# Computed density of states near the Fermi level and work function for films that contain silicon

The density of states near the Fermi level and work function of 8 films that contain silicon were computed at the HSE06 level with the unnamed code. The table below gives the results. The geometries came from an earlier relaxation with PBEsol.

| crystal | crystal structure | film | DOS within 0.2 eV of the Fermi level (states/eV per atom) | work function (eV) |
|---|---|---|---|---|
| Ni9Si16Ge2(311) | – | 15 Å, Ge at the surface | 0.15 | 4.8 |
| NiSi2(311) | – | 15 Å, Si at the surface | 0.15 | 5.0 |
| Si2Ge3C(11-20) | P3m1 | 5.6 Å | 0.19 | 4.8 |
| PtSi(110) | – | 8 Å, Si at the surface | 0.22 | 4.9 |
| Al2Ni9Si16(311) | – | 15 Å, Al at the surface | 0.25 | 4.8 |
| Al13Co6Ni3Ir6Si2(110) | – | 8 Å, Si at the surface | 0.26 | 4.6 |
| Pt5Si4Ge(110) | – | 8 Å, Ge at the surface | 0.26 | 4.7 |
| AlPt5Si4(110) | – | 8 Å, Al at the surface | 0.30 | 4.4 |

NiSi2(311) had the largest work function, at 5.0 eV, and AlPt5Si4(110) the smallest, at 4.4 eV. The density of states near the Fermi level mostly fell as the work function rose across the table. An exception appeared between PtSi(110) and Ni9Si16Ge2(311). The work function was 4.9 eV for PtSi(110) and 4.8 eV for Ni9Si16Ge2(311), but the density of states near the Fermi level was 0.22 states/eV per atom and 0.15 states/eV per atom, so the density of states near the Fermi level of PtSi(110) was higher.